Table of band gap and formation energy for crystals that contain lithium

Listed here are the band gap and formation energy of 16 crystals that contain lithium, each value calculated with PBE in SIESTA 5.4.2.

| crystal | structure | band gap (eV) | formation energy (eV/atom) |
|---|---|---|---|
| Li2ZrO3 | C2/c | 3.8 | -2.82 |
| Li16Ta2N8O | R-3 | 3.4 | -1.06 |
| RbLiTa2O6 | R3m | 2.6 | -2.67 |
| Li3PSe4 | I-42m | 1.9 | -0.79 |
| LiAgCO3 | Pm | 1.4 | -1.32 |
| Li3GeC2 | Imm2 | 1.1 | 0.33 |
| Li2MgMn3O8 | R-3m | 1.0 | -2.16 |
| Li2TiPbO4 | I-4m2 | 0.3 | -2.01 |
| Li2In2Sn2Sb3As | Fmm2 | 0.0 | -0.13 |
| LiAgSn | P6_3/mmc | 0.0 | -0.21 |
| Li7Mg | P-6m2 | 0.0 | -0.02 |
| LiAl3 | Cu3Au type | 0.0 | -0.10 |
| Li2PdPt2SN8 | C2/m | 0.0 | 0.55 |
| Li8CoS6 | P6_3cm | 0.0 | -1.04 |
| Li3PbC2 | Imm2 | 0.0 | 0.55 |
| LiCo6P4 | P-6m2 | 0.0 | -0.61 |

The crystals Li16Ta2N8O and Li8CoS6 have nearly the same formation energy (-1.06 eV/atom and -1.04 eV/atom), but their band gap differs clearly: 3.4 eV against 0.0 eV. As a rule, the band gap falls as the formation energy rises in this table, though not in every case. I note Li3GeC2 and Li8CoS6 as one departure from the rule. The formation energy of Li3GeC2 (0.33 eV/atom) is higher than that of Li8CoS6 (-1.04 eV/atom), and still its band gap, 1.1 eV, is larger than 0.0 eV. The tendency likewise fails for Li3PSe4 and Li2TiPbO4. With -0.79 eV/atom, Li3PSe4 has the higher formation energy of the two (Li2TiPbO4: -2.01 eV/atom), and still its band gap of 1.9 eV is larger than the 0.3 eV of Li2TiPbO4. Separating out the 6 crystals that contain oxygen gives a mean formation energy of -2.01 eV/atom for them and -0.15 eV/atom for the rest.

Calculated with PBE, band gaps are usually smaller than those found in measurements.